### Crystals that contain zinc compared by longitudinal speed of sound and effective hole mass

For 13 crystals that contain zinc we calculated the longitudinal speed of sound and effective hole mass with PBEsol, using the unnamed code. The results are collected in the table below.

<table>
<tr><th>crystal</th><th>longitudinal speed of sound (km/s)</th><th>hole mass (mₑ)</th></tr>
<tr><td>MgZnCd2Te4 (Amm2)</td><td>3.41</td><td>0.20</td></tr>
<tr><td>Zn2Cd2Te3Se (C2)</td><td>3.57</td><td>0.16</td></tr>
<tr><td>Zn2TeSe (P2)</td><td>4.07</td><td>0.11</td></tr>
<tr><td>Mg2ZnCdSe4 (P3m1)</td><td>4.09</td><td>0.39</td></tr>
<tr><td>ZnCdSeS (Pmm2)</td><td>4.26</td><td>0.24</td></tr>
<tr><td>Zn4BeSe5 (I-4)</td><td>4.61</td><td>0.27</td></tr>
<tr><td>Zn4CdSe2S3 (R3m)</td><td>4.64</td><td>0.34</td></tr>
<tr><td>Mg2Zn2CdS5 (I-4m2)</td><td>5.26</td><td>0.55</td></tr>
<tr><td>Zn2Ge2SbP3 (C2)</td><td>5.27</td><td>0.15</td></tr>
<tr><td>Zn3Be2SeS4 (R3m)</td><td>5.81</td><td>0.41</td></tr>
<tr><td>NaScZn4N4 (P2/m)</td><td>6.49</td><td>0.33</td></tr>
<tr><td>HfTiZn2O6 (R3)</td><td>6.58</td><td>2.16</td></tr>
<tr><td>HfZn2SiO6 (R3)</td><td>7.07</td><td>2.96</td></tr>
</table>

The highest longitudinal speed of sound in the table belongs to HfZn2SiO6, and the lowest longitudinal speed of sound belongs to MgZnCd2Te4. In most rows, a higher longitudinal speed of sound is paired with a larger effective hole mass. Treat this as a tendency, not a rule. Zn2Ge2SbP3 and Mg2ZnCdSe4 go against this tendency. The longitudinal speed of sound of Zn2Ge2SbP3 (5.27 km/s) is higher than that of Mg2ZnCdSe4 (4.09 km/s), yet its effective hole mass (0.15 mₑ) is smaller than the effective hole mass of Mg2ZnCdSe4 (0.39 mₑ). Group the rows into the 3 crystals that contain tellurium and the rest. The first group has a mean longitudinal speed of sound of 3.68 km/s, the second a mean of 5.41 km/s.